All values of minimum direct gap and density in the table refer to 8 crystals of space group Fm-3m and were computed with SIESTA at the PBE level.

| crystal | minimum direct gap (eV) | density (g/cm³) |
|---|---|---|
| Na2LiScF6 | 6.11 | 2.7 |
| K2GeBr6 | 0.31 | 3.7 |
| K2PtBr6 | 0.93 | 4.3 |
| Cs2SeBr6 | 1.81 | 4.3 |
| Sr2ZrSnO6 | 3.71 | 5.6 |
| BaTi2SnO6 | 1.65 | 5.9 |
| SbF3 | 3.31 | 6.3 |
| Ti2SnPbO6 | 1.33 | 6.9 |

The highest density in the table is found for Ti2SnPbO6, at 6.9 g/cm³, and the lowest for Na2LiScF6, at 2.7 g/cm³. Comparing the minimum direct gap with the density, we find no clear trend in this table. The 3 crystals that contain oxygen have a mean density of 6.1 g/cm³, while the remaining ones average 4.3 g/cm³.